**Calculated density of states near the Fermi level, work function and surface energy of films with (100) faces that contain germanium**

This table gives calculated density of states near the Fermi level, work function and surface energy for 17 films with (100) faces that contain germanium. The calculations used r2SCAN and were run in GPAW.

\begin{tabular}{lrrrrr}
\hline
crystal & crystal structure & film & DOS within 0.2 eV of the Fermi level (states/eV per atom) & work function (eV) & surface energy (J/m²) \\
\hline
Si3GeC2(100) & I-4m2 & 4.9 Å & 0.270 & 5.1 & 1.565 \\
NiPdGe2(100) & Pmn2\_1 & 3.5 Å & 0.626 & 5.0 & 1.151 \\
WSiGe(100) & I4mm & 8.1 Å & 0.516 & 5.0 & 2.427 \\
CoPtSiGe(100) & Pmn2\_1 & 5.2 Å & 0.557 & 4.8 & 1.815 \\
Cu3Ge(100) & Pmmn & 10.4 Å & 0.337 & 4.8 & 1.067 \\
Si2GeSnC2(100) & I-4m2 & 6.9 Å & 0.218 & 4.6 & 1.412 \\
TiNbSi2Ge2(100) & C2 & 4.3 Å & 0.475 & 4.4 & 1.456 \\
NbWSi2Ge2(100) & C2/m & 8.1 Å & 0.516 & 4.3 & 1.714 \\
NbWGe4(100) & C2/m & 12.5 Å & 0.487 & 4.3 & 1.441 \\
TiNbSi3Ge(100) & C2 & 8.4 Å & 0.482 & 4.3 & 1.865 \\
W2MoSi4Ge2(100) & Fmm2 & 9.2 Å & 0.491 & 4.3 & 2.168 \\
HfNiGe2(100) & Pmn2\_1 & 5.8 Å & 0.466 & 4.2 & 1.379 \\
LaRhGe3(100) & I4mm & 4.4 Å & 0.639 & 4.2 & 1.065 \\
HfTiSi3Ge(100) & C2 & 4.3 Å & 0.455 & 4.1 & 1.443 \\
Ti2SiGe(100) & Pmn2\_1 & 5.5 Å & 0.454 & 4.1 & 1.736 \\
LaPd2Ge2(100) & I4/mmm & 6.5 Å & 0.823 & 3.9 & 1.316 \\
BaMg2Ge2(100) & I4/mmm & 4.6 Å & 0.299 & 2.6 & 0.810 \\
\hline
\end{tabular}

- The highest density of states near the Fermi level belongs to LaPd2Ge2(100) (0.823 states/eV per atom), the lowest density of states near the Fermi level to Si2GeSnC2(100) (0.218 states/eV per atom).
- In this set, the density of states near the Fermi level and the surface energy seem to vary independently of each other.
- The density of states near the Fermi level of NbWGe4(100) (0.487 states/eV per atom) is close to that of W2MoSi4Ge2(100) (0.491 states/eV per atom). Their surface energy, however, differs clearly, at 1.441 J/m² against 2.168 J/m².